Calculated mean nearest-neighbour distance, density and formation energy for crystals that contain tantalum

For 10 crystals that contain tantalum, the mean nearest-neighbour distance, density and formation energy were calculated with SevenNet-0 in SevenNet 0.13.0 and collected in the table below. Calculations of this kind did not show whether all of these crystals can be made, and some of them exist only on paper.

```
crystal      structure  mean nearest-neighbour distance (Å)  density (g/cm³)  formation energy (eV/atom)
TaSi3C4           P3m1                               1.9093             5.76                     -0.2133
Y3TaO7            Cmme                               2.1545             6.38                     -3.1821
SrCaTaGaO6         I-4                               2.1046             6.42                     -2.7815
NaLiTa2O6       P4/mmm                               2.1507             6.46                     -2.6359
LaTaO4            C2/c                               1.9979             7.53                     -3.2981
YTaN2F2          P-4m2                               2.1031             7.60                     -2.1893
TaNbCo4           Pmma                               2.5075            11.05                     -0.2150
TaCo6Mo          P-6m2                               2.4852            11.11                     -0.1778
TaAg3       Cu3Au type                               2.9417            11.64                      0.4095
TaW3Mo2           Amm2                               2.7249            15.58                     -0.1446
```

A higher density mostly went together with a higher formation energy. Not every crystal followed this tendency. LaTaO4, with a density of 7.53 g/cm³, had a higher density than TaSi3C4 (5.76 g/cm³), yet its formation energy of -3.2981 eV/atom was lower than the -0.2133 eV/atom of TaSi3C4. Divided into the 4 crystals that contain oxygen and the remaining ones, the table gave mean values of formation energy of -2.9744 eV/atom and -0.4217 eV/atom.